In the table below, 9 point defects in crystals that contain aluminium are listed together with their distance to the site's neighbours and change in volume per atom, which were calculated with r2SCAN using the unnamed code.

```
crystal    crystal structure                      defect  mean distance to neighbours (Å)  change in volume (%)
Al2Cu                 I4/mcm                      25% Mg                             2.69                   7.4
AlNi               CsCl type  Bi-doped, cell of 32 atoms                             2.74                   5.7
Al2O3                   Pbcn  Cd-doped, cell of 40 atoms                             2.17                   3.1
Sc2AlGaN4                I-4  In-doped, cell of 32 atoms                             2.14                   2.5
AlSb             zinc blende  Hg-doped, cell of 54 atoms                             2.77                   0.5
AlRu               CsCl type  Pd-doped, cell of 32 atoms                             2.63                   0.2
Al2Pd           antifluorite                      25% Pt                             2.55                  −0.1
Ti3Al               P6_3/mmc   W-doped, cell of 24 atoms                             2.84                  −0.7
AlP              zinc blende   B-doped, cell of 54 atoms                             2.09                  −1.8
```

Of the crystals listed, W-doped Ti3Al has the largest distance to the site's neighbours, at 2.84 Å, and B-doped AlP the smallest, at 2.09 Å. No clear relation between the change in volume per atom and the distance to the site's neighbours is seen in this table.